Using the unnamed code at the PBE level, we have calculated the mean nearest-neighbour distance, electron affinity and ionisation energy of 15 single layers that contain selenium, and the table below sets them side by side.

```
crystal        mean nearest-neighbour distance (Å)  electron affinity (eV)  ionisation energy (eV)
PbSeO3                                      1.8457                    2.42                     6.0
Al7GaTe2Se2S4                               2.3947                    3.87                     5.3
Y2Se2O                                      2.5166                    4.57                     4.7
Ti3Se5S                                     2.5214                    5.62                     6.2
ZrSn3SeS7                                   2.5678                    5.88                     6.5
HfSn2SeS5                                   2.5813                    5.59                     6.2
ZrTiSe4                                     2.6062                    5.37                     5.4
TiTeSe                                      2.6294                    5.14                     5.3
ZrSnSe2S2                                   2.6320                    6.20                     6.2
Zr2Se3S                                     2.6452                    5.20                     5.7
La2Se2O                                     2.6572                    4.39                     4.7
Sn2Se3S                                     2.6855                    5.30                     6.1
Sc2Sb2Te3SeS2                               2.7123                    4.64                     5.4
ScInTe2Se                                   2.7349                    5.11                     5.2
Bi4Te3Se3                                   2.9810                    4.78                     5.7
```

The table suggests that the electron affinity generally follows the ionisation energy: crystals whose ionisation energy is higher mostly have an electron affinity that is larger too. Looking closely, PbSeO3 and ScInTe2Se do not fit the pattern. The ionisation energy is 6.0 eV for PbSeO3 and 5.2 eV for ScInTe2Se, while the electron affinity is 2.42 eV for PbSeO3 and 5.11 eV for ScInTe2Se, so the electron affinity of PbSeO3 is smaller. If we separate out the 4 crystals that contain tin, their mean ionisation energy comes to 6.2 eV, compared with 5.4 eV for the others.